**Crystals of space group Pmn2_1: volume per atom, density and lattice parameter c**

The table lists volume per atom, density and lattice parameter c for 6 crystals of space group Pmn2_1, calculated with PBEsol+D3(BJ) in GPAW. Mean atomic masses are fixed by the formulas and need no calculation.

| crystal | mean atomic mass (u) | volume per atom (Å³) | density (g/cm³) | c (Å) |
|---|---|---|---|---|
| Ga2SbAs | 84 | 24.901 | 5.6 | 5.809 |
| Al2AsP | 40 | 21.164 | 3.1 | 5.524 |
| SnGeSiC | 58 | 17.803 | 5.4 | 5.234 |
| AlHO2 | 15 | 6.950 | 3.6 | 4.694 |
| In2AsP | 84 | 25.848 | 5.4 | 5.900 |
| Ga2AsP | 61 | 21.216 | 4.8 | 5.535 |

As density rises, mean atomic mass mostly rises too. SnGeSiC and Ga2AsP break the pattern. The density of SnGeSiC is higher (5.4 g/cm³ against 4.8 g/cm³), but its mean atomic mass is lower (58 u against 61 u). The volume per atom explains it. Each atom of Ga2AsP occupies 21.216 Å³, against 17.803 Å³ in SnGeSiC, enough to make Ga2AsP the less dense of the two although its atoms are heavier.